Density of states near the Fermi level and work function of films with (001) faces

We calculated the density of states near the Fermi level and work function of 15 films with (001) faces. The method was LDA. The calculations ran in VASP. The structures used here come from an earlier relaxation with r2SCAN.

| crystal | crystal structure | film | DOS within 0.2 eV of the Fermi level (states/eV per atom) | work function (eV) |
|---|---|---|---|---|
| ZrN(001) | rock salt | 20.5 Å | 0.348 | 2.63 |
| LaNiSi2(001) | Cmcm | 4.1 Å | 0.851 | 3.83 |
| Ti2MoSi6(001) | C222 | 12.9 Å | 0.633 | 3.93 |
| TiSiGe(001) | P2/c | 4.2 Å | 0.581 | 4.15 |
| Mo(001) | bcc | 6.3 Å | 1.445 | 4.20 |
| TiSi(001) | Pnma | 7.4 Å | 1.104 | 4.28 |
| PaC2(001) | I4/mmm | 6.1 Å | 1.415 | 4.40 |
| HfTa2Si6(001) | C222 | 19.9 Å | 0.428 | 4.41 |
| TiTa2Si3Ge3(001) | C2 | 13.3 Å | 0.614 | 4.51 |
| NiPdSiGe(001) | P2_1 | 16.7 Å | 0.412 | 4.75 |
| CuAg(001) | P4/nmm | 21.5 Å | 0.294 | 4.82 |
| NiSi(001) | P2_13 | 8.9 Å | 0.308 | 4.96 |
| WMo(001) | Imma | 8.9 Å | 0.888 | 4.98 |
| Ni2Cu5(001) | C2/m | 14.9 Å | 0.633 | 5.01 |
| IrW(001) | Pmma | 9.6 Å | 0.861 | 5.44 |

The highest density of states near the Fermi level in the table belongs to Mo(001), at 1.445 states/eV per atom. The lowest belongs to CuAg(001), at 0.294 states/eV per atom. For these crystals, knowing the density of states near the Fermi level does not help to guess the work function.